We calculated the band gap, work function and mean nearest-neighbour distance of 8 films that contain oxygen at the PW91 level with SIESTA 5.4.2. The values are listed in the table below.

| crystal | crystal structure | film | band gap (eV) | work function (eV) | mean nearest-neighbour distance (Å) |
|---|---|---|---|---|---|
| LaCuSbO(100) | P4/nmm | 6.1 Å | 0.00 | 2.5 | 2.4396 |
| ZnCdO2(110) | P4/mmm | 6.8 Å | 0.00 | 4.6 | 2.1910 |
| RuWO4(010) | Cmmm | 13.7 Å | 0.00 | 5.1 | 1.9623 |
| Li2NiAuO4(100) | I-4m2 | 4.3 Å | 0.00 | 5.3 | 1.9482 |
| OsO2(001) | rutile | 6.4 Å | 0.00 | 4.0 | 1.8943 |
| CuRhO2(10-10) | R-3m | 4.5 Å | 0.00 | 5.7 | 1.8707 |
| CuO(101) | P4_2/mmc | 5.1 Å | 0.00 | 5.7 | 1.8699 |
| MnO2(100) | rutile | 8.9 Å | 0.00 | 6.8 | 1.8548 |

The mean nearest-neighbour distance ranges from 1.8548 Å for MnO2(100) to 2.4396 Å for LaCuSbO(100). On the whole, the work function tends to be smaller where the mean nearest-neighbour distance is larger. RuWO4(010) and OsO2(001) depart from this trend: RuWO4(010) has the larger mean nearest-neighbour distance (1.9623 Å against 1.8943 Å), yet its work function is larger (5.1 eV against 4.0 eV).